**Elastic constant C13, formation energy and density of crystals of three elements**

Below are calculated values of elastic constant C13, formation energy and density for 11 crystals of three elements. The calculations used PET-OMat-S in UPET 0.3.1. The mean atomic mass is not a calculated result. It follows from the formula.

<table>
<tr><th>crystal</th><th>mean atomic mass (u)</th><th>C13 (GPa)</th><th>formation energy (eV/atom)</th><th>density (g/cm³)</th></tr>
<tr><td>Fe2Co2Au3 (I4mm)</td><td>117.2</td><td>138.84</td><td>0.1155</td><td>13.556</td></tr>
<tr><td>InAg6Sn (P4/mmm)</td><td>110.1</td><td>71.57</td><td>-0.0262</td><td>9.508</td></tr>
<tr><td>In8AsN7 (R3)</td><td>68.2</td><td>73.22</td><td>0.2701</td><td>6.997</td></tr>
<tr><td>Sr3SeS2 (P-3m1)</td><td>67.7</td><td>28.76</td><td>-2.1200</td><td>3.876</td></tr>
<tr><td>Ge2SeS (R-3m)</td><td>64.1</td><td>43.27</td><td>-0.1995</td><td>4.971</td></tr>
<tr><td>CdSn2Cl6 (P-31m)</td><td>62.5</td><td>27.28</td><td>-1.1762</td><td>3.556</td></tr>
<tr><td>Ga2AsP (P3m1)</td><td>61.3</td><td>26.55</td><td>-0.3662</td><td>4.565</td></tr>
<tr><td>AlSb2P3 (I-4m2)</td><td>60.6</td><td>46.98</td><td>0.1182</td><td>3.871</td></tr>
<tr><td>Al3SbAs2 (I-4m2)</td><td>58.8</td><td>44.29</td><td>-0.3431</td><td>3.802</td></tr>
<tr><td>Ga5In3N8 (P3m1)</td><td>50.3</td><td>75.74</td><td>-0.2420</td><td>6.258</td></tr>
<tr><td>Ga4InN5 (R-3m)</td><td>46.4</td><td>68.77</td><td>0.0554</td><td>7.386</td></tr>
</table>

The elastic constant C13 ranges from 26.55 GPa for Ga2AsP to 138.84 GPa for Fe2Co2Au3. Crystals with a higher density mostly have a higher elastic constant C13 as well. The tendency has exceptions. Compare Ga2AsP with Al3SbAs2. The density of Ga2AsP is higher, at 4.565 g/cm³ versus 3.802 g/cm³. Its elastic constant C13, at 26.55 GPa versus 44.29 GPa, is lower all the same.